Calculated effective hole mass and band gap of 15 crystals that contain bismuth are given below. Method: r2SCAN+rVV10. Program: VASP. Structures: relaxed with rev-vdW-DF2 prior to these calculations.

| crystal | hole mass (mₑ) | band gap (eV) |
|---|---|---|
| Ge2BiAsTe5 (P3m1) | 0.046 | 0.31 |
| SnBiSbTe4 (R3m) | 0.068 | 0.40 |
| SnBiSbTe4 (P2_1/m) | 0.068 | 0.39 |
| ScGeBiTe4 (R3m) | 0.200 | 0.83 |
| GeBi3SbSe7 (P3m1) | 0.201 | 0.43 |
| PbBi2Se4 (R-3m) | 0.201 | 0.58 |
| Pb2Bi2Se5 (P-3m1) | 0.204 | 0.63 |
| GeBiSbTe4 (Cm) | 0.314 | 0.32 |
| Ca2Bi2Se5 (P-3m1) | 0.399 | 1.10 |
| Ge2Bi3SbTe8 (Cm) | 0.406 | 0.41 |
| Cd2Bi2Se5 (P-3m1) | 0.412 | 0.64 |
| Sr2Bi2Se5 (P-3m1) | 0.454 | 0.89 |
| Ba2Bi2Se5 (P-3m1) | 0.506 | 0.71 |
| Ge2Bi2Te4S (R3m) | 0.564 | 0.63 |
| Bi2SeO2 (R3m) | 0.700 | 1.45 |

- Band gap and effective hole mass tend to rise together: where band gap is larger, effective hole mass is mostly larger.
- Against the tendency: band gap 0.83 eV for ScGeBiTe4 and 0.41 eV for Ge2Bi3SbTe8, effective hole mass 0.200 mₑ and 0.406 mₑ. The effective hole mass of ScGeBiTe4 is thus smaller despite its larger band gap.
- A further exception is Ca2Bi2Se5. Its band gap of 1.10 eV is larger than that of Ge2Bi2Te4S (0.63 eV), but its effective hole mass of 0.399 mₑ is smaller than the 0.564 mₑ of Ge2Bi2Te4S.
- The largest band gap belongs to Bi2SeO2, at 1.45 eV. The smallest belongs to Ge2BiAsTe5, at 0.31 eV.

Not all of these crystals are known to be makeable. Calculations of this kind cannot show this, and some exist only on paper.